Below are the band gap, mean nearest-neighbour distance and density of 8 crystals that contain sulfur. They were calculated with r2SCAN. The program was VASP. The mean atomic mass is fixed by the composition. It was not calculated.

```
crystal	band gap (eV)	mean nearest-neighbour distance (Å)	mean atomic mass (u)	density (g/cm³)
Pt5S4 (P2_1/c)	0.00	2.36	122.63	12.065
BaSnSO6 (F-43m)	0.00	1.86	42.68	5.837
Ni3S4 (C2/m)	0.00	2.28	43.47	5.039
Cd2HgTe2S (P3m1)	0.21	2.70	118.78	6.166
Pb6SeS5 (P-3m1)	0.69	3.00	123.54	7.566
Cd3TeSeS (Imm2)	0.95	2.65	95.98	5.373
GeSnTeS3 (P1)	1.89	2.32	69.19	3.857
AgCSN (P6_3mc)	2.58	1.54	41.49	3.055
```

The table shows a tendency. The mean atomic mass mostly grows with the mean nearest-neighbour distance. Compare Cd2HgTe2S with Pt5S4. The mean nearest-neighbour distance is larger for Cd2HgTe2S (2.70 Å against 2.36 Å). The mean atomic mass is lower for Cd2HgTe2S (118.78 u against 122.63 u). This runs against the tendency.